# Table of formation energy and volume per atom for crystals of three elements

For 13 crystals of three elements we calculated formation energy and volume per atom with PET-MAD-S 1.6, using UPET, and collected the results in the table.

| crystal | structure | formation energy (eV/atom) | volume per atom (Å³) |
|---|---|---|---|
| NaHF2 | R-3m | -2.396 | 11.66 |
| WMo3Si8 | Immm | -0.427 | 13.29 |
| Si5GeC2 | R3m | 0.304 | 15.00 |
| Li4IN | R-3m | -0.783 | 15.65 |
| Al8Si3C3 | Cm | 0.118 | 15.78 |
| HfTaSi | Amm2 | -0.308 | 17.34 |
| YPdGe | half-Heusler | -0.854 | 21.78 |
| InBSb2 | P-4m2 | 0.287 | 25.55 |
| Ga2TeSe | Pbcm | -0.355 | 26.65 |
| Ga3Sb2As | I-4m2 | -0.284 | 26.80 |
| CsScCl3 | cubic perovskite | -2.243 | 27.02 |
| TlAuTe2 | I-4m2 | -0.033 | 30.93 |
| Cs5RbCl6 | P2/m | -2.255 | 34.65 |

The formation energies do not follow the volumes per atom in any recognisable pattern. The volume per atom ranges from 11.66 Å³ for NaHF2 up to 34.65 Å³ for Cs5RbCl6. The 4 crystals that contain silicon have a mean volume per atom of 15.35 Å³. The others average 24.52 Å³. For Ga2TeSe and CsScCl3 the volume per atom is almost the same, 26.65 Å³ and 27.02 Å³, but the formation energies differ clearly, at -0.355 eV/atom and -2.243 eV/atom.